The table below lists the surface energy and net spin moment per atom of 7 films that contain aluminium, calculated with PBEsol in VASP.

\begin{tabular}{lrrrr}
\hline
crystal & crystal structure & film & surface energy (J/m²) & net moment per atom (μB) \\
\hline
AlNi3(311) & Cu3Au type & 4.2 Å & 2.643 & 0.149 \\
MnAl2FeSn2(001) & P-4m2 & 12.0 Å & 1.011 & 0.324 \\
AlFe(110) & CsCl type & 6.0 Å & 2.379 & 0.784 \\
AlFe3(111) & Cu3Au type & 10.4 Å & 2.353 & 1.643 \\
Al4Co3Ni2Ru3(100) & P2/m & 18.2 Å & 2.355 & 0.208 \\
Al2CoCu(110) & P4/mmm & 8.1 Å & 1.788 & 0.058 \\
AlCo(10-10) & R-3m & 6.2 Å & 1.707 & 0.298 \\
\hline
\end{tabular}

The highest surface energy belongs to AlNi3(311), at 2.643 J/m². The lowest belongs to MnAl2FeSn2(001), at 1.011 J/m². No clear tendency links the surface energy to the net spin moment per atom in this table. AlFe3(111) and Al4Co3Ni2Ru3(100) have nearly the same surface energy (2.353 J/m² and 2.355 J/m²), but clearly different net spin moment per atom: 1.643 μB against 0.208 μB.